### Calculated net spin moments per atom for crystals that contain manganese

For this report, 8 crystals that contain manganese were studied. Their net spin moments per atom, as calculated with LDA in SIESTA 5.4.2, are shown in the table. For the relaxation of the crystal structures, PBEsol was used, a different method from the one behind these values. It should be said that the mean atomic mass is taken from the formula and not from the calculations.

```
crystal	net moment per atom (μB)	mean atomic mass (u)
Na6MnCl8 (Fm-3m)	0.33	32
MnCr2O4 (spinel)	0.14	32
MnCoS2 (R-3m)	1.08	44
MnCu2SnS4 (I-42m)	0.59	54
MnAlNiRh (Pmmm)	1.08	61
MnIrGe2 (P6/mmm)	0.42	98
MnNi3Pt4 (P4mm)	0.67	126
MnAu2 (I4/mmm)	1.31	150
```

As a rough trend, the mean atomic mass is higher for crystals whose net spin moment per atom is larger. An exception is MnCoS2: its net spin moment per atom is larger than that of MnIrGe2 (1.08 μB against 0.42 μB), yet its mean atomic mass is lower (44 u against 98 u). The largest net spin moment per atom is found for MnAu2 and the smallest for MnCr2O4, with values of 1.31 μB and 0.14 μB.